### Crystals of space group I-4m2: density, Poisson's ratio, Young's modulus and bulk modulus

Using MACE-MPA-0 in MACE, we calculated the density, Poisson's ratio, Young's modulus and bulk modulus of 14 crystals of space group I-4m2, and the results are listed below. These results do not show which of the crystals can be made, and some of them have only ever existed on paper.

```
crystal     density (g/cm³)  Poisson's ratio  Young's modulus (GPa)  bulk modulus (GPa)
Ga5As4P                4.89           0.2740                  93.15                  69
Al3Ga4As6P             4.32           0.2921                  92.61                  74
KFeNiAs2               5.07           0.2939                  51.85                  42
ErScP2O8               4.84           0.2964                 171.04                 140
Si3GeC2                3.76           0.3023                 170.75                 144
Ga2CuPS2               4.15           0.3108                  81.84                  72
ZrNiRuSi2              6.93           0.3141                 218.89                 196
AlIn2As3               4.86           0.3202                  63.28                  59
TaFeO4                 6.48           0.3354                 165.23                 167
LaGdV2O8               4.87           0.3480                 103.97                 114
AlCu2Pt               10.89           0.3521                 140.60                 158
CdHg4S5                6.62           0.3611                  40.77                  49
HfSi4Ge2C3             5.19           0.3745                  82.41                 109
SnSbO4                 5.64           0.3921                  81.84                 126
```

Of all entries, ZrNiRuSi2 has the highest bulk modulus at 196 GPa, and KFeNiAs2 has the lowest bulk modulus at 42 GPa. A higher Young's modulus mostly comes with a higher bulk modulus in this table, though not in every case. Counterexample: Ga5As4P, Young's modulus 93.15 GPa, bulk modulus 69 GPa, against SnSbO4, Young's modulus 81.84 GPa, bulk modulus 126 GPa. The Young's modulus is higher for Ga5As4P, the bulk modulus lower.